Calculated values only: volume per atom and Poisson's ratio of 13 crystals that contain nitrogen, obtained with MACE 0.3.16 at the MACE-MPA-0 level. No calculation lies behind the mean atomic mass. It is fixed by the composition in the formula.

| crystal | structure | volume per atom (Å³) | Poisson's ratio | mean atomic mass (u) |
|---|---|---|---|---|
| Al2BN3 | P3m1 | 9.093 | 0.308 | 17.8 |
| GaB2PN2 | P3m1 | 9.645 | 0.312 | 25.1 |
| B6As2PN3 | P31m | 9.666 | 0.300 | 24.0 |
| HfTi2N3 | P-3m1 | 10.324 | 0.254 | 52.7 |
| Fe2Co2N | P4/mmm | 10.509 | 0.302 | 48.7 |
| Nb5MoN6 | P-6m2 | 10.757 | 0.312 | 53.7 |
| NbSiN2 | P3m1 | 11.323 | 0.308 | 37.3 |
| NbVN | P3m1 | 12.058 | 0.405 | 52.6 |
| Ge2SnN4 | I-42d | 12.906 | 0.323 | 45.7 |
| Lu2In3N5 | Immm | 12.977 | 0.239 | 76.4 |
| Sc3GaIn2N6 | R3 | 14.419 | 0.322 | 43.2 |
| TiGe3N4O2 | P1 | 14.712 | 0.190 | 35.4 |
| Ga3P2N | Cmc2_1 | 17.312 | 0.254 | 47.5 |

At 0.405, the Poisson's ratio of NbVN is the highest in the set, while TiGe3N4O2 sits at the bottom with 0.190. No clear relation between volume per atom and Poisson's ratio shows up in this table. The 3 crystals that contain niobium have a mean Poisson's ratio of 0.342. The others average 0.280.